## Calculated density and band gap for crystals that contain phosphorus

The table below lists the density and band gap of 10 crystals that contain phosphorus, calculated with r2SCAN in the unnamed code.

```
crystal       structure  density (g/cm³)  band gap (eV)
Rb4CdAsP            R3m            3.173            0.9
Al3Ga2Sb2P3         R3m            3.896            0.3
AlGa5As2P4         P3m1            4.203            0.7
InP               I-4m2            4.694            1.0
Ga3P2N           Cmc2_1            4.702            1.9
GaIn3As2P2           Pm            5.080            0.5
SrRh2P2          I4/mmm            6.398            0.0
Ta2V2Si4AsP3       I4mm            7.135            0.0
GaNi7P2          I4/mmm            7.899            0.0
ThAgPO           P4/nmm            9.206            0.2
```

Of all crystals listed, ThAgPO shows the highest density (9.206 g/cm³). At the other end of the range stands Rb4CdAsP, with 3.173 g/cm³. The data suggest an inverse link between density and band gap, in the sense that a smaller band gap is mostly found together with a higher density. Against this tendency, Ga3P2N has a higher density than Al3Ga2Sb2P3 (4.702 g/cm³ and 3.896 g/cm³) but a larger band gap (1.9 eV and 0.3 eV). The comparison between ThAgPO and SrRh2P2 yields an additional exception, since ThAgPO combines the higher density (9.206 g/cm³ versus 6.398 g/cm³) with a band gap that is larger than that of SrRh2P2 (0.2 eV versus 0.0 eV). The crystals InP and Ga3P2N have nearly the same density (4.694 g/cm³ and 4.702 g/cm³) but clearly different values of band gap (1.0 eV and 1.9 eV). Calculations of this kind do not show whether all of these crystals can be made. Some of them exist only on paper.